For 8 crystals that contain tantalum, the volume per atom, maximum zone-centre phonon frequency without LO shift, minimum optical phonon frequency and density were calculated with PET-MAD-S 1.6, using UPET. The results are collected in the table that follows.

| crystal | structure | volume per atom (Å³) | max. phonon at Γ, no LO shift (cm⁻¹) | min. optical phonon at Γ (cm⁻¹) | density (g/cm³) |
|---|---|---|---|---|---|
| Ta2Nb3CN4 | Cm | 10.99 | 666.5 | 133.8 | 10.71 |
| HfTaSiC | R3m | 14.56 | 613.1 | 114.0 | 11.39 |
| TaNb4N5 | I4/m | 10.86 | 564.8 | 92.1 | 9.52 |
| TaNb3Ru4 | Cmmm | 15.85 | 250.7 | 81.6 | 11.31 |
| ZrTaSiGe | Pmm2 | 17.47 | 361.5 | 37.5 | 8.86 |
| Ta2Nb3C5 | P-6m2 | 11.66 | 580.8 | 32.3 | 9.98 |
| TaAgO3 | cubic perovskite | 12.36 | 544.4 | -32.0 | 9.05 |
| ZrTi2TaSi4 | Pmm2 | 15.89 | 401.8 | -53.6 | 6.28 |

Read row by row, the table suggests that the minimum optical phonon frequency mostly follows the density upward. One departure from the rule concerns HfTaSiC and Ta2Nb3CN4. Although HfTaSiC has the higher density (11.39 g/cm³, compared with 10.71 g/cm³), its minimum optical phonon frequency of 114.0 cm⁻¹ is lower than the 133.8 cm⁻¹ of Ta2Nb3CN4. Of all the entries, Ta2Nb3CN4 shows the highest minimum optical phonon frequency and ZrTi2TaSi4 the lowest: 133.8 cm⁻¹ against -53.6 cm⁻¹. Averaged over the 4 crystals that contain niobium, the minimum optical phonon frequency is 85.0 cm⁻¹. For the remainder, the average is 16.5 cm⁻¹.

In the table of phonon frequencies, a negative value stands for an imaginary frequency. Its presence means that the structure is not stable in this form.